Elastic constant C11, formation energy and elastic constant C33 for crystals that contain phosphorus

Here is what I got for 6 crystals that contain phosphorus. The table lists their elastic constant C11, formation energy and elastic constant C33, all calculated with BLYP in SIESTA.

| crystal | C11 (GPa) | formation energy (eV/atom) | C33 (GPa) |
|---|---|---|---|
| CaZrP2 (R-3m) | 144 | −1.39 | 131 |
| Li4CdP2 (R-3m) | 66 | −0.67 | 87 |
| AlB2PN2 (P3m1) | 297 | −0.78 | 486 |
| Sc2PI3 (P4/mmm) | 86 | −1.07 | 113 |
| Al4AsP3 (R3m) | 140 | −0.86 | 149 |
| Sc2PBr3 (P4/mmm) | 106 | −1.52 | 145 |

Crystals with a higher elastic constant C11 mostly have a higher elastic constant C33 as well, though not in every case. One case that doesn't fit is CaZrP2 compared with Al4AsP3. The elastic constant C11 of CaZrP2 is 144 GPa and that of Al4AsP3 is 140 GPa, but the elastic constant C33 of CaZrP2 (131 GPa) is lower than the 149 GPa of Al4AsP3. I get the highest elastic constant C11 for AlB2PN2, 297 GPa, and the lowest elastic constant C11 for Li4CdP2, 66 GPa.